**Crystals that contain cadmium, calculated longitudinal speed of sound, Poisson's ratio, elastic constant C13 and elastic constant C44**

Calculations with revPBE+D3(BJ) in CP2K 2026.2 gave the longitudinal speed of sound, Poisson's ratio, elastic constant C13 and elastic constant C44 shown here. The set covers 6 crystals that contain cadmium.

| crystal | structure | longitudinal speed of sound (km/s) | Poisson's ratio | C13 (GPa) | C44 (GPa) |
|---|---|---|---|---|---|
| Zn2Cd3SeS4 | R3m | 4.210 | 0.3718 | 46 | 14 |
| Cd2HgTe2Se | I-4m2 | 3.058 | 0.3835 | 41 | 16 |
| Cd5TeSe4 | I-4m2 | 3.371 | 0.3869 | 44 | 17 |
| Cd2SeS | P-4m2 | 3.699 | 0.3892 | 49 | 19 |
| Cd2HgSe2S | I-4m2 | 3.359 | 0.3944 | 49 | 19 |
| Cd3Hg2SeS4 | R3m | 3.479 | 0.3982 | 43 | 10 |

A higher elastic constant C44 usually goes with a higher elastic constant C13 in this table. Cd2HgTe2Se goes against this. Its elastic constant C44 is higher than that of Zn2Cd3SeS4 (16 GPa against 14 GPa). Yet its elastic constant C13 is lower (41 GPa against 46 GPa).

Calculations of this kind do not show whether all of these crystals can be made. Some of them exist only on paper.